## Data set on point defects in crystals that contain aluminium: density of states near the Fermi level, change in volume per atom and distance to the site's neighbours

The table below lists the density of states near the Fermi level, change in volume per atom and distance to the site's neighbours of 9 point defects in crystals that contain aluminium, as calculated with r2SCAN in VASP.

| crystal | crystal structure | defect | DOS within 0.4 eV of the Fermi level (states/eV per atom) | change in volume (%) | mean distance to neighbours (Å) |
|---|---|---|---|---|---|
| Ba5Al5Pb | P-6m2 | La-doped, cell of 33 atoms | 0.36 | -1.855 | 3.40 |
| ZrAlCu | Imma | 8.33% Hf | 0.90 | -0.227 | 3.05 |
| Al5Ag | C2/m | In-doped, cell of 36 atoms | 0.33 | 1.537 | 2.92 |
| ZrAl3 | I4/mmm | 3.33% Zn | 0.26 | -0.126 | 2.91 |
| Ti2AlN | P6_3/mmc | 12.5% Ga | 0.42 | -0.138 | 2.89 |
| Al5Mo | P6_322 | Pb-doped, cell of 36 atoms | 0.20 | 2.221 | 2.87 |
| LaScAl4 | Pmma | Ga-doped, cell of 24 atoms | 0.51 | -0.269 | 2.73 |
| Al6CoNi | P-6m2 | Pt-doped, cell of 32 atoms | 0.30 | 1.575 | 2.66 |
| Al5Ni2 | P6_3/mmc | Pt-doped, cell of 28 atoms | 0.32 | 2.567 | 2.54 |

In general, the density of states near the Fermi level is lower where the change in volume per atom is larger. This does not hold for ZrAlCu with 8.33% Hf compared with La-doped Ba5Al5Pb. With a larger change in volume per atom, -0.227 % versus -1.855 %, ZrAlCu with 8.33% Hf nonetheless has a higher density of states near the Fermi level, 0.90 states/eV per atom versus 0.36 states/eV per atom. For Pt-doped Al5Ni2 and ZrAl3 with 3.33% Zn, the tendency is not followed either. Pt-doped Al5Ni2 is found to have the larger change in volume per atom of the two (2.567 % and -0.126 %, respectively), whereas the density of states near the Fermi level calculated for Pt-doped Al5Ni2 (0.32 states/eV per atom) is higher than that calculated for ZrAl3 with 3.33% Zn (0.26 states/eV per atom). The lowest density of states near the Fermi level was calculated for Pb-doped Al5Mo, 0.20 states/eV per atom, whereas ZrAlCu with 8.33% Hf reaches the highest density of states near the Fermi level in the set, 0.90 states/eV per atom.